Here we list 6 crystals of space group R-3m that contain tellurium together with their densities of states near the Fermi level. The values are results of LDA calculations that we run in FLEUR MaX-R8.1. All structures come from a prior relaxation with r2SCAN+D3(BJ). We take the mean atomic mass from the formula, not from the calculations.

| crystal | mean atomic mass (u) | DOS within 0.2 eV of the Fermi level (states/eV per atom) |
|---|---|---|
| ZrTe2 | 115.47 | 0.4 |
| Ga2GeTe4 | 103.21 | 0.5 |
| In2Te3 | 122.49 | 0.3 |
| Sc2GeTe4 | 96.13 | 1.0 |
| Al2GeTe4 | 91.00 | 0.5 |
| HfTe2 | 144.56 | 0.3 |

Most crystals that have a higher mean atomic mass show a lower density of states near the Fermi level. The tendency does not hold for Sc2GeTe4 and Al2GeTe4. With 96.13 u against 91.00 u, Sc2GeTe4 has the higher mean atomic mass, yet its density of states near the Fermi level (1.0 states/eV per atom) is higher than that of Al2GeTe4 (0.5 states/eV per atom).